Let's start with the table. It holds the change in volume per atom and substitution energy of 6 silicon-doped crystals that contain carbon, all computed with LDA in VASP 6.6.1.

| crystal | crystal structure | defect | change in volume (%) | substitution energy (eV) |
|---|---|---|---|---|
| C | diamond | Si-doped, cell of 54 atoms | 3.015 | 4.38 |
| Hf2InC | P6_3/mmc | Si-doped, cell of 32 atoms | 2.966 | 3.08 |
| Ta3AlC2 | P6_3/mmc | Si-doped, cell of 48 atoms | -0.453 | 0.23 |
| Hf3CN2 | P-3m1 | Si-doped, cell of 24 atoms | 4.139 | 4.27 |
| HfTa2C3 | Immm | Si-doped, −1.5% biaxial strain in the (001) plane, cell of 30 atoms | 1.733 | 4.14 |
| Ti4AlGeC2 | P-6m2 | Si-doped, cell of 32 atoms | -0.346 | 0.12 |

If you sort by change in volume per atom, the substitution energy tends to climb along with it. It is a tendency, not a strict rule. Si-doped Hf2InC and Si-doped HfTa2C3 go against the trend. Si-doped Hf2InC has the larger change in volume per atom of the two (2.966 % versus 1.733 %), but its substitution energy of 3.08 eV is lower than the 4.14 eV we get for Si-doped HfTa2C3. Averaged over the 3 crystals that contain hafnium, the change in volume per atom is 2.946 %. Over the remaining crystals it is 0.739 %.